Computed maximum gap near the Fermi level and change in volume per atom for hydrogen-doped crystals that contain oxygen

We calculated the maximum gap near the Fermi level and change in volume per atom of 10 hydrogen-doped crystals that contain oxygen using r2SCAN as implemented in the unnamed code. The table below collects the values.

```
crystal    crystal structure                     defect  max. gap near the Fermi level (eV)  change in volume (%)
HfO2                  Pca2_1  H-doped, cell of 24 atoms                               3.428                 −0.42
La2O3                  P-3m1  H-doped, cell of 45 atoms                               4.166                 −0.05
In2Si2O7               Fd-3m  H-doped, cell of 44 atoms                               2.886                 −0.05
MgZnGe2O6                 R3  H-doped, cell of 40 atoms                               3.821                  1.22
LaCuO2                  R-3m  H-doped, cell of 32 atoms                               2.316                 −0.35
Zn4SiSnO8              F-43m  H-doped, cell of 56 atoms                               2.043                  1.47
AlCuO2              P6_3/mmc  H-doped, cell of 32 atoms                               1.997                  0.38
SrTiO3      cubic perovskite  H-doped, cell of 40 atoms                               2.424                  0.18
Ga2O3                   Ia-3  H-doped, cell of 40 atoms                               3.288                  1.58
Al3GaO6                   Cm  H-doped, cell of 40 atoms                               4.588                  2.15
```

The largest change in volume per atom belonged to H-doped Al3GaO6 (2.15 %), the smallest to H-doped HfO2 (−0.42 %). The maximum gaps near the Fermi level did not follow the changes in volume per atom in any evident way.